Calculated surface energy, mean nearest-neighbour distance and ionisation energy of films that contain antimony

This table collects the surface energy, mean nearest-neighbour distance and ionisation energy of 8 films that contain antimony. Each value was calculated in Quantum ESPRESSO 7.5 with PBE.

\begin{tabular}{lrrrrr}
\hline
crystal & crystal structure & film & surface energy (J/m²) & mean nearest-neighbour distance (Å) & ionisation energy (eV) \\
\hline
SrSb2O6(11-20) & P-31m & 8.1 Å & 1.11 & 2.018 & 7.1 \\
AlSb(110) & zinc blende & 8.8 Å & 0.54 & 2.677 & 4.9 \\
PdSbTe(001) & P2\_13 & 6.6 Å & 0.43 & 2.677 & 4.7 \\
In2SbP(11-20) & P3m1 & 6.7 Å & 0.35 & 2.635 & 5.0 \\
Ga2BiSb(11-20) & R3m & 4.5 Å & 0.30 & 2.682 & 4.6 \\
In3Sb2P(11-20) & P3m1 & 4.5 Å & 0.29 & 2.678 & 5.0 \\
LaSbSe2O(100) & P4/nmm & 4.1 Å & 0.24 & 2.468 & 5.6 \\
GaAgSbCl(11-20) & R3m & 8.7 Å & 0.20 & 2.505 & 5.2 \\
\hline
\end{tabular}

In general, a larger mean nearest-neighbour distance goes with a lower ionisation energy, although the trend is not strict. In3Sb2P(11-20) and AlSb(110) run against this tendency. In3Sb2P(11-20) has the larger mean nearest-neighbour distance of the two (2.678 Å and 2.677 Å), while its ionisation energy is higher (5.0 eV and 4.9 eV). Among these crystals, SrSb2O6(11-20) has the highest ionisation energy, at 7.1 eV, and Ga2BiSb(11-20) the lowest, at 4.6 eV.